Calculated distance to the site's neighbours and maximum atomic spin moment of point defects in crystals that contain silver

For 7 point defects in crystals that contain silver, the distance to the site's neighbours and maximum atomic spin moment were calculated with LDA, using VASP, and the results are collected in the table.

| crystal | crystal structure | defect | mean distance to neighbours (Å) | max. spin moment of an atom (μB) |
|---|---|---|---|---|
| Ag | fcc | Mn-doped, cell of 27 atoms | 2.808 | 3.92 |
| AgAuF4 | I4/mcm | 12.5% O | 1.921 | 0.28 |
| Ag3SbS3 | R3c | Ti-doped, cell of 28 atoms | 2.284 | 0.56 |
| Ag2SiTeO6 | R3 | Bi-doped, cell of 40 atoms | 2.304 | 0.11 |
| Cu2AgSn | P2_1/m | 25% Fe | 2.697 | 1.84 |
| Mn2AlAg | P4/mmm | 25% Cu | 2.662 | 2.79 |
| LiAgCl2 | I4_1/amd | Ni-doped, cell of 32 atoms | 2.516 | 0.81 |

In most pairs of crystals, the one with the larger maximum atomic spin moment also has the larger distance to the site's neighbours. The maximum atomic spin moment of AgAuF4 with 12.5% O is larger than that of Bi-doped Ag2SiTeO6, 0.28 μB compared with 0.11 μB, and still its distance to the site's neighbours is smaller: 1.921 Å for AgAuF4 with 12.5% O, 2.304 Å for Bi-doped Ag2SiTeO6. The maximum atomic spin moment spans from 0.11 μB for Bi-doped Ag2SiTeO6 to 3.92 μB for Mn-doped Ag.